### Table of formation energy and lattice parameter a for crystals with the spinel structure

This table gives the formation energy and lattice parameter a of 15 crystals with the spinel structure as calculated with PBEsol in VASP 6.6.1. No calculation enters the mean atomic mass, which follows from the composition given by each formula.

```json
[
  {"crystal": "Ge2SiN4", "formation energy (eV/atom)": -0.412, "mean atomic mass (u)": 33, "a (Å)": 8.0727},
  {"crystal": "Fe2GeC4", "formation energy (eV/atom)": 1.062, "mean atomic mass (u)": 33, "a (Å)": 8.1571},
  {"crystal": "LiMo2O4", "formation energy (eV/atom)": -1.867, "mean atomic mass (u)": 38, "a (Å)": 8.2836},
  {"crystal": "CuRh2O4", "formation energy (eV/atom)": -0.761, "mean atomic mass (u)": 48, "a (Å)": 8.4713},
  {"crystal": "Mg2SnO4", "formation energy (eV/atom)": -2.352, "mean atomic mass (u)": 33, "a (Å)": 8.5802},
  {"crystal": "NaTi2O4", "formation energy (eV/atom)": -2.847, "mean atomic mass (u)": 26, "a (Å)": 8.6147},
  {"crystal": "SiSn2O4", "formation energy (eV/atom)": -1.697, "mean atomic mass (u)": 47, "a (Å)": 9.1611},
  {"crystal": "Ag2WO4", "formation energy (eV/atom)": -1.214, "mean atomic mass (u)": 66, "a (Å)": 9.2675},
  {"crystal": "Li2ZnCl4", "formation energy (eV/atom)": -1.571, "mean atomic mass (u)": 32, "a (Å)": 10.2289},
  {"crystal": "Sc2ZnS4", "formation energy (eV/atom)": -1.628, "mean atomic mass (u)": 41, "a (Å)": 10.4015},
  {"crystal": "Li2CdCl4", "formation energy (eV/atom)": -1.529, "mean atomic mass (u)": 38, "a (Å)": 10.5672},
  {"crystal": "ZnIn2S4", "formation energy (eV/atom)": -0.652, "mean atomic mass (u)": 60, "a (Å)": 10.5853},
  {"crystal": "Lu2HgS4", "formation energy (eV/atom)": -1.561, "mean atomic mass (u)": 97, "a (Å)": 10.9773},
  {"crystal": "Y2MgSe4", "formation energy (eV/atom)": -1.695, "mean atomic mass (u)": 74, "a (Å)": 11.5384},
  {"crystal": "La2CdS4", "formation energy (eV/atom)": -1.633, "mean atomic mass (u)": 74, "a (Å)": 11.6115}
]
```

Of all crystals in the table, La2CdS4 has the largest lattice parameter a, at 11.6115 Å, and Ge2SiN4 the smallest, at 8.0727 Å. In most pairs of crystals, the one with the higher mean atomic mass also has the larger lattice parameter a. Compare CuRh2O4 with Li2ZnCl4: although CuRh2O4 has the higher mean atomic mass, 48 u as opposed to 32 u, its lattice parameter a (8.4713 Å) is smaller than that of Li2ZnCl4 (10.2289 Å). A further exception is Ge2SiN4: its mean atomic mass of 33 u is higher than that of NaTi2O4 (26 u), yet its lattice parameter a of 8.0727 Å is smaller than that of NaTi2O4, which is 8.6147 Å.